**Effective electron mass and minimum direct gap of crystals that contain hafnium**

In this exercise we look at 6 crystals that contain hafnium. Their effective electron mass and minimum direct gap were calculated with GLLB-SC, using GPAW, and are listed in the table. The crystal structures were relaxed beforehand with LDA, a different method from the one used for these values.

| crystal | electron mass (mₑ) | minimum direct gap (eV) |
|---|---|---|
| HfSiC2 (P3m1) | 0.4 | 2.452 |
| HfSi7C8 (P3m1) | 1.5 | 2.371 |
| HfSi5N8 (I-4) | 0.5 | 5.886 |
| HfPtGe (half-Heusler) | 0.9 | 1.911 |
| Cs2HfF6 (P-3m1) | 1.2 | 12.085 |
| Ba4Zr3HfO12 (Im-3m) | 0.6 | 6.396 |

The effective electron mass ranges from 0.4 mₑ for HfSiC2 to 1.5 mₑ for HfSi7C8. Comparing the minimum direct gap with the effective electron mass does not reveal any clear pattern here.